Comparison of crystals of space group P3m1 that contain oxygen by band gaps

We calculated the band gaps of 7 crystals of space group P3m1 that contain oxygen with WC in Elk 10.4.9 and list the results below. Geometries come from a separate, earlier relaxation with PBEsol. The mean atomic mass requires no calculation, since the formula alone fixes it.

```
crystal  mean atomic mass (u)  band gap (eV)
MgZnO2                     30          1.712
LaScO3                     46          3.522
ZnCdO2                     52          0.000
LaYO3                      55          3.994
LuYO3                      62          4.181
LaLuO3                     72          4.027
HfMoCO                     76          0.000
```

A mean band gap of 3.848 eV is found for the 3 crystals that contain lanthanum, compared with 1.473 eV for all others. Across the table, the band gap varies without evident dependence on the mean atomic mass.